**Table of maximum atomic spin moments for crystals that contain vanadium**

For 7 crystals that contain vanadium, the maximum atomic spin moments were calculated with rSCAN, using VASP, and are summarised in the table. All calculations were performed on structures relaxed with r2SCAN. Mean atomic masses were determined from the formulae and are not outputs of the calculations.

\begin{tabular}{lrr}
\hline
crystal & max. spin moment of an atom (μB) & mean atomic mass (u) \\
\hline
TiVO4 (Pmc2\_1) & 1.02 & 27.13 \\
HfTiV2O8 (Pm) & 1.05 & 38.02 \\
V3Ge (P6\_3/mmc) & 0.33 & 56.36 \\
VW3O8 (Cmmm) & 1.89 & 60.87 \\
Zr3V2MoSi3 (Amm2) & 1.71 & 61.75 \\
Zr3VRuMoSi3 (Pm) & 1.82 & 67.32 \\
Ta6VSiC4 (P-6m2) & 1.92 & 101.06 \\
\hline
\end{tabular}

On the whole, the mean atomic mass is higher where the maximum atomic spin moment is larger, although the tendency is not strict. An exception is seen for TiVO4 and V3Ge: TiVO4 has the larger maximum atomic spin moment of the two (1.02 μB against 0.33 μB), yet its mean atomic mass is lower (27.13 u against 56.36 u). A similar maximum atomic spin moment does not imply a similar mean atomic mass: VW3O8 and Ta6VSiC4, with 1.89 μB and 1.92 μB, have a mean atomic mass of 60.87 u and 101.06 u, respectively. Averaged over the 3 crystals that contain silicon, the maximum atomic spin moment is 1.82 μB. For the remaining crystals the average is 1.07 μB.